This table collects the calculated mean nearest-neighbour distance, density and maximum zone-centre phonon frequency without LO shift of 9 crystals of space group P-6m2 that contain nitrogen. All values come from SevenNet-l3i5 calculations carried out in SevenNet 0.13.0.

\begin{tabular}{lrrr}
\hline
crystal & mean nearest-neighbour distance (Å) & density (g/cm³) & max. phonon at Γ, no LO shift (cm⁻¹) \\
\hline
TaCu2BrN2 & 2.1621 & 8.637 & 443 \\
VCu2BrN2 & 2.1100 & 6.522 & 512 \\
HfWN2 & 2.2487 & 14.370 & 535 \\
CdAgN & 2.1698 & 6.919 & 582 \\
Ti2Ta3NbN6 & 2.1838 & 10.737 & 615 \\
Zr2Ta3NbN6 & 2.2172 & 11.144 & 707 \\
Hf2Ta3NbN6 & 2.2227 & 13.399 & 711 \\
HfNbN2 & 2.2451 & 10.899 & 716 \\
Sc2Co2N3Cl3 & 2.1522 & 3.752 & 722 \\
\hline
\end{tabular}

There is a general tendency for a larger mean nearest-neighbour distance to be accompanied by a higher density. CdAgN is an exception: its mean nearest-neighbour distance is larger than that of TaCu2BrN2 (2.1698 Å against 2.1621 Å), yet its density is lower (6.919 g/cm³ against 8.637 g/cm³).

Going down the group, the mean nearest-neighbour distance increases steadily: Ti2Ta3NbN6 2.1838 Å, Zr2Ta3NbN6 2.2172 Å, Hf2Ta3NbN6 2.2227 Å. The largest mean nearest-neighbour distance in the table belongs to HfWN2, at 2.2487 Å, and the smallest to VCu2BrN2, at 2.1100 Å.